This table covers 13 crystals that contain ruthenium. Their density, net spin moment per atom and formation energy were calculated with PBEsol using VASP.

| crystal | structure | density (g/cm³) | net moment per atom (μB) | formation energy (eV/atom) |
|---|---|---|---|---|
| Sr2NbRuO6 | P4/mbm | 6.226 | 0.114 | -2.53 |
| LaScRuBiO6 | R3 | 7.800 | 0.100 | -2.31 |
| KLaRuSnO6 | F-43m | 6.502 | 0.200 | -1.89 |
| TiFeRuBiO6 | R3 | 7.434 | 0.499 | -1.60 |
| GdRu2Ge2 | I4/mmm | 9.592 | 1.415 | -0.66 |
| ScTaFeRu | P4mm | 10.646 | 0.017 | -0.41 |
| SrEuAl6Ru4 | P6/mmm | 6.324 | 0.630 | -0.41 |
| CrRu2WN4 | P3m1 | 10.645 | 0.218 | -0.07 |
| CoNiRu2 | Cm | 11.176 | 0.287 | 0.13 |
| CoRu4Mo3 | C2 | 11.159 | 0.102 | 0.14 |
| Co3Ni3Ru2 | P-4m2 | 10.390 | 0.675 | 0.15 |
| Co2NiCu2Ru3 | C222 | 10.714 | 0.304 | 0.22 |
| Co2RhRu | P2/m | 10.738 | 1.071 | 0.35 |

In most cases, a crystal whose formation energy is higher also has a higher density. Against the trend, SrEuAl6Ru4 combines a higher formation energy than LaScRuBiO6 (-0.41 eV/atom versus -2.31 eV/atom) with a lower density (6.324 g/cm³ versus 7.800 g/cm³). A mean formation energy of -2.08 eV/atom holds for the 4 crystals that contain oxygen. For the remaining crystals it is -0.06 eV/atom.